# Computed entropy at 298 K and volume per atom of crystals that contain phosphorus

The table lists the entropy at 298 K and volume per atom of 8 crystals that contain phosphorus. All values were calculated with LDA in VASP.

```
crystal    structure  entropy at 298 K (J/(K·mol of atoms))  volume per atom (Å³)
Ca2PI           R-3m                                  35.01                27.364
InP      zinc blende                                  31.86                24.812
AlP      zinc blende                                  21.07                20.158
GaP      zinc blende                                  25.82                19.626
Sc2AsP        P4/mmm                                  25.55                18.493
ScP        rock salt                                  22.33                17.659
Al2PN          P-4m2                                  16.61                14.501
BP          wurtzite                                   9.86                11.380
```

Ca2PI came out with the highest entropy at 298 K (35.01 J/(K·mol of atoms)), while BP had the lowest (9.86 J/(K·mol of atoms)). A larger volume per atom tended to go with a higher entropy at 298 K in this table. Not every pair followed it. AlP had a larger volume per atom than Sc2AsP (20.158 Å³ against 18.493 Å³), but an entropy at 298 K of 21.07 J/(K·mol of atoms), which was lower than the 25.55 J/(K·mol of atoms) of Sc2AsP. For the series AlP 21.07 J/(K·mol of atoms), GaP 25.82 J/(K·mol of atoms), InP 31.86 J/(K·mol of atoms), where one element was replaced by the next heavier one in its group each time, the entropy at 298 K rose throughout. Since LDA usually underestimates volumes slightly, the densities it gives are usually slightly too high.